The densities of states near the Fermi level below were calculated for 11 crystals of three elements with PBEsol, using Quantum ESPRESSO 7.5. The geometries come from an earlier relaxation with LDA. The mean atomic mass is derived from the formula alone.

```
crystal,structure,DOS within 0.2 eV of the Fermi level (states/eV per atom),mean atomic mass (u)
InAuSn,Cm,0.33,143.5
InAuSn2,P-3m1,0.35,137.3
Ta6CN2,P312,0.29,125.1
ZrTa3Si4,Pmm2,0.44,93.3
PdPtSi2,Pmn2_1,0.23,89.4
LaTiSi,I4_1md,1.48,71.6
MnFeNi6,P4/mmm,0.73,57.9
Zr2Ru3N5,R-3m,0.38,55.6
Cr3MoN2,Imm2,0.72,46.7
Nb2VN3,P-6m2,0.15,46.5
SrNbO3,P4/mbm,0.25,45.7
```

The density of states near the Fermi level is highest for LaTiSi, at 1.48 states/eV per atom, and lowest for Nb2VN3, at 0.15 states/eV per atom. Here mean atomic mass says little about density of states near the Fermi level. The mean atomic mass of Cr3MoN2 (46.7 u) is close to that of Nb2VN3 (46.5 u). Their densities of states near the Fermi level, 0.72 states/eV per atom and 0.15 states/eV per atom, are not.